The table lists the degree of spin polarisation near the Fermi level, net spin moment per atom and density of states near the Fermi level of 11 crystals of space group Pmmm, calculated with SCAN in VASP. All crystal structures had first been relaxed with PBEsol, and the calculations start from these. Of the listed quantities, the mean atomic mass is the one that does not depend on the calculations, since the formula determines it.

| crystal | degree of spin polarisation (%) | mean atomic mass (u) | net moment per atom (μB) | DOS within 0.2 eV of the Fermi level (states/eV per atom) |
|---|---|---|---|---|
| FeNi3 | 61.01 | 58 | 1.25 | 0.69 |
| Fe3Ni4Pt | 52.59 | 75 | 1.49 | 0.64 |
| Fe3Pd4Pt | 57.99 | 99 | 1.39 | 0.64 |
| Fe2PdPt | 50.70 | 103 | 1.74 | 0.60 |
| FePd3 | 54.05 | 94 | 1.04 | 0.59 |
| Fe2NiPt | 49.82 | 91 | 1.74 | 0.59 |
| FeCo3 | 53.54 | 58 | 2.00 | 0.54 |
| Mn2Ni5Pt | 3.93 | 75 | 1.35 | 0.50 |
| Mn2CoNi5 | 25.00 | 58 | 1.52 | 0.47 |
| FeCoNiPt | 26.87 | 92 | 1.50 | 0.44 |
| Al4CoNi2Ag | 6.13 | 49 | 0.14 | 0.33 |

Crystals with a higher density of states near the Fermi level tend to have a higher degree of spin polarisation near the Fermi level as well, though not without exception. Not every pair follows the tendency. Fe3Ni4Pt has the higher density of states near the Fermi level (0.64 states/eV per atom, compared with 0.59 states/eV per atom for FePd3), yet its degree of spin polarisation near the Fermi level is lower (52.59 %, compared with 54.05 %). Likewise, the tendency does not hold for Fe2PdPt and FeCo3. Fe2PdPt has the higher density of states near the Fermi level of the two (0.60 states/eV per atom, while FeCo3 has 0.54 states/eV per atom), and yet its degree of spin polarisation near the Fermi level (50.70 %) is lower than that of FeCo3 (53.54 %).